**On the mean nearest-neighbour distance, density of states near the Fermi level and density of crystals of space group P6_3/mmc**

For 6 crystals of space group P6_3/mmc, the table gives the mean nearest-neighbour distance, density of states near the Fermi level and density as calculated with PBE+D3(BJ) in VASP. The column of mean atomic mass follows from the chemical formula and was not calculated.

```
crystal  mean nearest-neighbour distance (Å)  DOS within 0.2 eV of the Fermi level (states/eV per atom)  density (g/cm³)  mean atomic mass (u)
GeS2                                   2.492                                                      0.368             4.19                    46
RuSe2                                  2.491                                                      0.972             7.31                    86
IrS2                                   2.397                                                      0.798             8.11                    85
Al                                     2.811                                                      0.393             2.83                    27
SnSe2                                  2.814                                                      0.413             6.27                    92
NaS2                                   2.639                                                      0.802             2.59                    29
```

Of the crystals in the table, IrS2 has the highest density, 8.11 g/cm³, and NaS2 the lowest density, 2.59 g/cm³. On the whole, a higher density goes with a higher mean atomic mass.

Compare IrS2 and SnSe2: the first has the higher density, 8.11 g/cm³ against 6.27 g/cm³, but its mean atomic mass is lower, 85 u against 92 u. The volume per atom of SnSe2 is 24.44 Å³, while that of IrS2 is 17.49 Å³. This difference outweighs the heavier atoms of SnSe2 and makes it the less dense crystal.